For 10 crystals of space group R-3m that contain tellurium, the table reports the density and mean nearest-neighbour distance. These are calculated values: UPET 0.3.1 was used with PET-OMAD-S throughout. The mean atomic mass in the table is not a result of the calculations. It follows directly from the chemical formula.

```
crystal,mean atomic mass (u),density (g/cm³),mean nearest-neighbour distance (Å)
AlAuTe2,120,8.5,2.852
CdPb3Te2Se2,143,8.2,3.036
Pb4TeS3,132,7.9,2.993
CdSnTe2,122,7.0,3.039
ZnSnTe2,110,6.9,2.924
Ga2Te3,104,6.7,2.775
GeSnTe2,112,6.6,3.009
Sn4TeS3,87,5.7,2.911
Ge4TeS3,64,5.2,2.716
Mg8TeSe4S3,46,3.8,2.681
```

- Looking at the mean nearest-neighbour distance and the mean atomic mass side by side, the two tend to rise together.
- Compare ZnSnTe2 with AlAuTe2. Although ZnSnTe2 has the larger mean nearest-neighbour distance (2.924 Å, against 2.852 Å for AlAuTe2), its mean atomic mass of 110 u is lower than the 120 u of AlAuTe2.
- The largest mean nearest-neighbour distance in the table belongs to CdSnTe2, at 3.039 Å. The smallest belongs to Mg8TeSe4S3, at 2.681 Å.